A table of band gap, volume per atom and lattice parameter c for crystals with the rutile structure

We calculated the band gap, volume per atom and lattice parameter c of 8 crystals with the rutile structure with PBEsol+D3(BJ), using SIESTA, and collected the results in the table below. Mean atomic masses were taken from the formulas rather than calculated.

| crystal | band gap (eV) | mean atomic mass (u) | volume per atom (Å³) | c (Å) |
|---|---|---|---|---|
| SiO2 | 5.33 | 20 | 7.8 | 2.6871 |
| GeO2 | 1.08 | 35 | 9.6 | 2.9169 |
| Li2O | 3.52 | 10 | 9.1 | 3.0388 |
| SnO2 | 0.44 | 50 | 12.4 | 3.2537 |
| CdF2 | 2.84 | 50 | 15.2 | 3.5387 |
| Na2O | 1.09 | 21 | 15.9 | 3.6050 |
| Li2S | 2.59 | 15 | 17.2 | 3.8693 |
| Na2S | 1.99 | 26 | 26.0 | 4.3814 |

The range of volume per atom runs from 7.8 Å³ for SiO2 up to 26.0 Å³ for Na2S. There is a clear tendency here. Where the volume per atom is larger, the lattice parameter c is usually larger too. Compare GeO2 and Li2O. The volume per atom is 9.6 Å³ for GeO2 and 9.1 Å³ for Li2O, so GeO2 has the larger volume per atom. Still, its lattice parameter c of 2.9169 Å is smaller than the 3.0388 Å of Li2O. With PBEsol+D3(BJ), band gaps usually come out smaller than in measurements.